### Electron–phonon coupling constant and elastic constant C33 in crystals of space group P3m1 that contain carbon

Here we collect the electron–phonon coupling constant and elastic constant C33 of 10 crystals of space group P3m1 that contain carbon. The values come from calculations with PBEsol, run in the unnamed plane-wave code.

| crystal | electron–phonon coupling λ | C33 (GPa) |
|---|---|---|
| ZrHf3Al2C2 | 0.22 | 259.4 |
| Zr3HfAl2C2 | 0.23 | 243.4 |
| V3Al2WC2 | 0.27 | 337.4 |
| TiAl2Mo3C2 | 0.28 | 328.1 |
| Zr2HfC2N | 0.29 | 478.4 |
| WMoSiC | 0.31 | 566.2 |
| TiTaCN | 0.40 | 612.0 |
| HfMoCO | 0.57 | 558.5 |
| HfMo2SiC4 | 0.88 | 260.8 |
| VW3CN3 | 0.94 | 790.8 |

There is a trend between the electron–phonon coupling constant and the elastic constant C33. Crystals with a larger electron–phonon coupling constant mostly show a higher elastic constant C33. An exception is HfMo2SiC4. Its electron–phonon coupling constant of 0.88 is larger than the 0.29 of Zr2HfC2N. Its elastic constant C33 of 260.8 GPa is lower than the 478.4 GPa of Zr2HfC2N.